# Table of lattice parameter c and c-axis product of resistivity and mean free path for crystals of the CdI2 type

I used the unnamed code with r2SCAN to calculate the lattice parameter c and c-axis product of resistivity and mean free path of 9 crystals of the CdI2 type, and the table lists the results.

```
crystal   c (Å)  c-axis product of resistivity and mean free path (×10⁻¹⁶ Ω m²)
NiTe2    5.4107                                                           15.81
CdSi2    4.9539                                                           14.05
Cu2Ru    6.3586                                                            9.20
Sc2C     5.6607                                                           39.67
NbMo2    2.7905                                                            6.96
AsTe2    5.4855                                                            6.54
CoTe2    5.6601                                                           30.79
Nb2C     4.9824                                                           22.96
Al2Pt    6.2044                                                            9.14
```

In this table, the lattice parameter c and the c-axis product of resistivity and mean free path show no clear relation to each other. Of the crystals in the table, Sc2C has the largest c-axis product of resistivity and mean free path (39.67 ×10⁻¹⁶ Ω m²) and AsTe2 the smallest (6.54 ×10⁻¹⁶ Ω m²).